**Computed Poisson's ratio and elastic constant C44 of crystals of space group P4_2/mnm**

For 9 crystals of space group P4_2/mnm we computed the Poisson's ratio and elastic constant C44 at the SevenNet-l3i5 level in SevenNet 0.13.0. The results are given in the following table.

```
crystal  Poisson's ratio  C44 (GPa)
Na3AgO3             0.37       13.5
CuBi2O6             0.38       16.6
LuPd4P2             0.41       28.2
ZnBi2O6             0.32       42.8
MgBi2O6             0.30       50.1
Ta2CdO6             0.33       53.1
Ta2ZnO6             0.32       69.6
LuCo4P2             0.34       88.4
MgSb2O6             0.26       92.4
```

The Poisson's ratio is highest for LuPd4P2 (0.41) and lowest for MgSb2O6 (0.26). As a rule of thumb for this table, the higher the elastic constant C44, the lower the Poisson's ratio, although the trend is not strict. The trend does not hold for LuCo4P2 and MgBi2O6. The elastic constant C44 is 88.4 GPa for LuCo4P2 and 50.1 GPa for MgBi2O6, while the Poisson's ratio is 0.34 for LuCo4P2, which is higher than the 0.30 of MgBi2O6. Likewise, LuPd4P2 has a higher elastic constant C44 than Na3AgO3 (28.2 GPa vs. 13.5 GPa) but a Poisson's ratio that is higher (0.41 vs. 0.37).